### Results for crystals that contain bromine: band gaps

For 7 crystals that contain bromine, the band gaps were calculated with PBEsol using Quantum ESPRESSO 7.5, and the results are given below. Prior to these calculations, all structures were relaxed with LDA. Unlike the other columns, the mean atomic mass is determined by the composition alone and does not come from the calculations.

| crystal | structure | mean atomic mass (u) | band gap (eV) |
|---|---|---|---|
| Cs2Nb2I3Br3 | Amm2 | 107.2 | 0.69 |
| Cs2Ge2I3Br3 | Cm | 103.1 | 0.20 |
| Cs2Ge2I2Br3Cl | P1 | 94.0 | 0.15 |
| RbKIBr | R3m | 82.8 | 3.89 |
| Cs2Ge2Br3Cl3 | Cm | 75.7 | 0.23 |
| K2IBr | C2/m | 71.2 | 4.01 |
| K4I2BrCl | Cm | 65.7 | 4.02 |

- Crystals with a larger band gap tend to have a lower mean atomic mass.
- One deviation is found for Cs2Nb2I3Br3 and Cs2Ge2I2Br3Cl. The band gap is 0.69 eV for Cs2Nb2I3Br3 and 0.15 eV for Cs2Ge2I2Br3Cl, while the mean atomic mass is 107.2 u and 94.0 u, so the mean atomic mass of Cs2Nb2I3Br3 is higher despite its larger band gap.
- Among the listed crystals, the band gap of K4I2BrCl is largest and that of Cs2Ge2I2Br3Cl is smallest, with 4.02 eV and 0.15 eV respectively.